Computed band gap, volume per atom and formation energy in crystals of three elements

Each of the 17 crystals of three elements below was calculated with LAK in VASP, and the table gives the resulting band gap, volume per atom and formation energy.

| crystal | structure | band gap (eV) | volume per atom (Å³) | formation energy (eV/atom) |
|---|---|---|---|---|
| TiCo2Mo | Cmmm | 0.00 | 13.3 | 0.194 |
| Al5BSb6 | P3m1 | 0.00 | 28.9 | -0.032 |
| Ni5GeAs | P4/mmm | 0.00 | 12.5 | -0.172 |
| CaCu2Ge2 | I4/mmm | 0.00 | 17.9 | -0.330 |
| In4SbAs3 | P-43m | 0.00 | 31.8 | -0.402 |
| Al4SbAs3 | P-43m | 1.42 | 25.2 | -0.464 |
| ScGa3N4 | Pm-3m | 0.82 | 10.2 | -0.576 |
| Cd2AsCl | P3m1 | 0.00 | 31.1 | -0.630 |
| KBrO3 | R3m | 4.13 | 16.6 | -0.803 |
| V2WN3 | P-62c | 0.00 | 9.3 | -0.962 |
| HfMoN2 | P-6m2 | 0.00 | 11.2 | -0.965 |
| Ta2VN3 | R32 | 0.00 | 10.4 | -1.245 |
| Mg3SeO2 | P-3m1 | 0.00 | 12.8 | -2.074 |
| AlInO3 | R3c | 3.21 | 10.4 | -2.604 |
| Sr3SeO2 | P-3m1 | 2.27 | 21.7 | -2.627 |
| Ca3SeO2 | P-3m1 | 2.00 | 17.7 | -2.710 |
| SrZrO3 | P4mm | 4.03 | 14.6 | -3.616 |

No crystal here has a volume per atom above that of In4SbAs3, which is 31.8 Å³, and none has one below that of V2WN3, which is 9.3 Å³. The volumes per atom do not follow the formation energies in any clear way in these data. A similar formation energy does not mean a similar volume per atom: AlInO3 and Sr3SeO2 have formation energies of -2.604 eV/atom and -2.627 eV/atom but volumes per atom of 10.4 Å³ and 21.7 Å³.